Density, density of states near the Fermi level, lattice parameter a and Fermi velocity of crystals of space group I4/mmm that contain aluminium

The table below gives the density, density of states near the Fermi level, lattice parameter a and Fermi velocity of 6 crystals of space group I4/mmm that contain aluminium. I calculated all values with WC in GPAW 26.7.0.

| crystal | density (g/cm³) | DOS within 0.2 eV of the Fermi level (states/eV per atom) | a (Å) | mean Fermi velocity (×10⁵ m/s) |
|---|---|---|---|---|
| TaAl2Pt | 11.4 | 0.578 | 4.00 | 3.58 |
| TiTaAl2 | 7.3 | 0.635 | 3.97 | 3.91 |
| TaAl2Cu | 8.1 | 1.105 | 3.78 | 2.67 |
| Al2Mo | 5.5 | 0.923 | 3.22 | 3.03 |
| TiAl2 | 3.5 | 0.514 | 2.86 | 4.46 |
| Al2Cu | 4.5 | 0.339 | 2.76 | 11.58 |

At 4.00 Å, the lattice parameter a of TaAl2Pt is the largest in the set. The smallest lattice parameter a belongs to Al2Cu, with 2.76 Å. The table shows a general trend of larger lattice parameters a in crystals with higher densities. Compared with TiTaAl2, TaAl2Cu has a higher density, 8.1 g/cm³ against 7.3 g/cm³. Its lattice parameter a, however, is smaller: 3.78 Å for TaAl2Cu and 3.97 Å for TiTaAl2. Of the crystals in the table, 3 contain tantalum. Their mean lattice parameter a is 3.92 Å, compared with 2.95 Å for the remaining ones.